Data set on crystals that contain strontium, with band gap and effective hole mass

The values below were calculated, not measured. They cover band gap and effective hole mass for 6 crystals that contain strontium and were obtained with BLYP in SIESTA. The structures used here came from an earlier relaxation with PBEsol. The mean atomic mass was not calculated but followed from the formula.

```
crystal,band gap (eV),mean atomic mass (u),hole mass (mₑ)
SrHfTiPbO6 (Pmmm),2.36,61.72,0.5
SrCaHf2O6 (I-42m),4.27,58.07,0.9
SrZr2PbO6 (Amm2),3.34,57.33,0.7
SrNb2Sn3O9 (P-3m1),2.29,51.57,0.7
SrTi2PbO6 (Amm2),1.77,48.65,0.6
BaSrTi2O6 (Fm-3m),1.87,41.67,1.1
```

In band gap, the table spanned 1.77 eV (SrTi2PbO6) to 4.27 eV (SrCaHf2O6). On the whole, a higher mean atomic mass went with a larger band gap in this table. Against this tendency, SrHfTiPbO6 had a higher mean atomic mass than SrCaHf2O6 (61.72 u and 58.07 u) but a smaller band gap (2.36 eV and 4.27 eV). Of the crystals listed, 3 contain titanium. Their mean band gap was 2.00 eV, that of the others 3.30 eV.